## Crystals that contain barium and their formation energy and mean nearest-neighbour distance

For 11 crystals that contain barium, the formation energy and mean nearest-neighbour distance were calculated with PBE, using VASP, and the results are collected in the following table. Of the quantities listed, only the mean atomic mass is obtained from the formula rather than from the calculations.

```
crystal                 formation energy (eV/atom)  mean nearest-neighbour distance (Å)  mean atomic mass (u)
BaRuBi2 (I4/mmm)                            -0.283                                3.078                 164.1
BaSrAs (Imm2)                               -0.823                                3.262                 100.0
BaSe2 (C2/c)                                -1.417                                2.730                  98.4
BaFeCuAs2 (I-4m2)                           -0.546                                2.645                  81.3
Ba2Hf2N3F3 (P-4m2)                          -2.290                                2.297                  73.1
Ba3TaSn2O9 (P4/mmm)                         -2.434                                2.238                  65.0
Ba2In2O5 (Ima2)                             -2.045                                2.244                  64.9
BaTiSnPbO6 (Pm)                             -2.238                                2.106                  60.7
Ba3ZrNb2O9 (P-3m1)                          -2.990                                2.238                  55.5
BaZrAl4Si4 (P2/m)                           -0.187                                2.587                  44.9
BaNa2Sr3Li2H12 (P-4m2)                      -0.389                                2.096                  23.6
```

A tendency can be seen in the table: a larger mean nearest-neighbour distance mostly comes with a higher mean atomic mass. An exception is BaZrAl4Si4. Its mean nearest-neighbour distance of 2.587 Å exceeds the 2.238 Å of Ba3TaSn2O9, but its mean atomic mass, 44.9 u, is lower than that of Ba3TaSn2O9, 65.0 u.

These calculations do not determine whether every crystal listed can be made. Several exist only on paper.